# Calculated net spin moments per atom for crystals that contain chromium

This table contains calculated values of net spin moments per atom for 14 crystals that contain chromium. The calculations used HSE06 and were carried out in the unnamed plane-wave code. Structures used in these calculations had been relaxed with PBEsol. The column for mean atomic mass is derived from the composition alone.

```json
[
  {"crystal": "Cr2CoSe4 (C2/m)", "mean atomic mass (u)": 68.4, "net moment per atom (μB)": 1.002},
  {"crystal": "CrB2 (P6/mmm)", "mean atomic mass (u)": 24.5, "net moment per atom (μB)": 0.712},
  {"crystal": "NbCrN2 (P4/mmm)", "mean atomic mass (u)": 43.2, "net moment per atom (μB)": 0.648},
  {"crystal": "ZrCrN2 (P-3m1)", "mean atomic mass (u)": 42.8, "net moment per atom (μB)": 0.645},
  {"crystal": "TiCrCN (P4/mmm)", "mean atomic mass (u)": 31.5, "net moment per atom (μB)": 0.643},
  {"crystal": "CrSbO3 (P4mm)", "mean atomic mass (u)": 44.4, "net moment per atom (μB)": 0.600},
  {"crystal": "LuCrO3 (Pnma)", "mean atomic mass (u)": 55.0, "net moment per atom (μB)": 0.600},
  {"crystal": "KCrSbO3 (Imm2)", "mean atomic mass (u)": 43.5, "net moment per atom (μB)": 0.583},
  {"crystal": "Cr2NiO4 (spinel)", "mean atomic mass (u)": 32.4, "net moment per atom (μB)": 0.571},
  {"crystal": "NaLiCr2F8 (Immm)", "mean atomic mass (u)": 23.8, "net moment per atom (μB)": 0.500},
  {"crystal": "Cr2FeO4 (spinel)", "mean atomic mass (u)": 32.0, "net moment per atom (μB)": 0.286},
  {"crystal": "Ti4CrMoN6 (C2/m)", "mean atomic mass (u)": 35.3, "net moment per atom (μB)": 0.222},
  {"crystal": "Zr3CrMo2N6 (P3m1)", "mean atomic mass (u)": 50.1, "net moment per atom (μB)": 0.189},
  {"crystal": "CrN (I4/mmm)", "mean atomic mass (u)": 33.0, "net moment per atom (μB)": 0.000}
]
```

The largest value of net spin moment per atom is found for Cr2CoSe4, the smallest for CrN. The two values are 1.002 μB and 0.000 μB. No clear relation between net spin moment per atom and mean atomic mass is seen in this table.